The table lists the maximum atomic spin moment, volume per atom and formation energy of 8 crystals that contain vanadium, calculated with r2SCAN+D3(BJ) in the unnamed plane-wave code. The formula alone sets the mean atomic mass, so this column is not a calculated result.

```
crystal           mean atomic mass (u)  max. spin moment of an atom (μB)  volume per atom (Å³)  formation energy (eV/atom)
VMoO5 (P4/n)                        32                               0.6                  12.8                       -2.31
VSnS4 (C2/m)                        50                               1.1                  20.5                       -0.75
V3GeS8 (Immm)                       40                               1.4                  18.2                       -0.80
VPtSe3S (P3m1)                      86                               1.4                  20.1                       -0.66
ZrHfV2Se8 (C2/m)                    84                               1.5                  22.9                       -1.15
ZrHfNbVO8 (I-4)                     45                               1.5                  10.7                       -3.27
YV3O6 (R3)                          34                               1.6                  10.7                       -2.92
V2S5 (C2/c)                         37                               1.8                  18.0                       -0.90
```

VPtSe3S tops the table in formation energy with -0.66 eV/atom. ZrHfNbVO8 sits at the bottom with -3.27 eV/atom. A higher formation energy usually goes with a larger volume per atom in this set.

One exception is V3GeS8 compared with ZrHfV2Se8. Its formation energy is higher (-0.80 eV/atom against -1.15 eV/atom), while its volume per atom is smaller (18.2 Å³ against 22.9 Å³). For the 3 crystals that contain oxygen, the formation energy averages -2.83 eV/atom. The rest average -0.85 eV/atom.